Comparing maximum atomic spin moment and maximum gap near the Fermi level among point defects in crystals that contain germanium

The table summarizes HSE06@PBE results from GPAW 26.7.0 for the maximum atomic spin moment and maximum gap near the Fermi level of 7 point defects in crystals that contain germanium. The geometries were taken from an earlier relaxation carried out with LDA.

<table>
<tr><th>crystal</th><th>crystal structure</th><th>defect</th><th>max. spin moment of an atom (μB)</th><th>max. gap near the Fermi level (eV)</th></tr>
<tr><td>SiGeN2O</td><td>Cm</td><td>N vacancy (next to 2 Ge and 1 Si), cell of 29 atoms</td><td>0.1</td><td>1.9</td></tr>
<tr><td>Si9Ge3N16</td><td>P1</td><td>N vacancy (site 8 of 16), cell of 27 atoms</td><td>0.2</td><td>2.3</td></tr>
<tr><td>SiGeO4</td><td>Pc</td><td>B-doped, cell of 24 atoms</td><td>0.2</td><td>5.1</td></tr>
<tr><td>MgGeN2</td><td>Pna2_1</td><td>6.25% C</td><td>0.2</td><td>2.0</td></tr>
<tr><td>Si2GeN4</td><td>P2_1/m</td><td>C-doped, cell of 28 atoms</td><td>0.2</td><td>2.9</td></tr>
<tr><td>Si5GeN8</td><td>Pm</td><td>C-doped, cell of 42 atoms</td><td>0.2</td><td>2.7</td></tr>
<tr><td>Tl4GeSnF12</td><td>P-3m1</td><td>F vacancy (next to 1 Sn), cell of 35 atoms</td><td>0.3</td><td>1.5</td></tr>
</table>

At one end of the range sits B-doped SiGeO4, with a maximum gap near the Fermi level of 5.1 eV. At the other end is the F vacancy in Tl4GeSnF12, with 1.5 eV. Within this table, the maximum gap near the Fermi level and the maximum atomic spin moment show no clear relation to each other.